The distance to the site's neighbours and substitution energy shown here for 13 phosphorus-doped crystals that contain sulfur were not measured but calculated, with PBE+D3(BJ) as implemented in VASP 6.6.1.

```
crystal    crystal structure                                                               defect  mean distance to neighbours (Å)  substitution energy (eV)
Sb2Te2S                 P3m1                                            P-doped, cell of 45 atoms                           2.6845                     1.037
HfS2               CdI2 type  P-doped, +1.6% biaxial strain in the (0001) plane, cell of 27 atoms                           2.5671                     2.745
Zr2SeS3                 P3m1                                            P-doped, cell of 24 atoms                           2.5003                     2.018
TaS2               CdI2 type                                            P-doped, cell of 27 atoms                           2.4661                     1.418
Pt2TeSe2S               P3m1                                            P-doped, cell of 24 atoms                           2.4654                     0.133
Mo2Se3S                P-6m2                                            P-doped, cell of 36 atoms                           2.4405                     1.537
Mo4Se5S3                P3m1                                            P-doped, cell of 36 atoms                           2.4388                     1.652
WSeS                   P-6m2                                            P-doped, cell of 24 atoms                           2.4303                     1.605
PtSeS                  P-3m1                                            P-doped, cell of 24 atoms                           2.4206                     0.305
TiMoSe3S                P3m1                                            P-doped, cell of 24 atoms                           2.4159                     1.663
Pt3Se4S2                C2/m                                            P-doped, cell of 27 atoms                           2.4026                     0.214
Ga4Te2SeS               P3m1                                            P-doped, cell of 32 atoms                           2.3917                     1.316
Al4TeSe2S               P3m1                                            P-doped, cell of 32 atoms                           2.3278                     1.548
```

For these crystals, the distance to the site's neighbours was not a useful guide to the substitution energy, as the two showed no clear relation. For the rest of the table the mean distance to the site's neighbours was 2.5726 Å, whereas for the 10 crystals that contain selenium it was 2.4234 Å. Although the distance to the site's neighbours of P-doped TaS2, 2.4661 Å, was close to that of P-doped Pt2TeSe2S, 2.4654 Å, their substitution energy differed markedly, at 1.418 eV and 0.133 eV.

Only neutral defects were considered, and the pure elements served as the reservoir for exchanged atoms.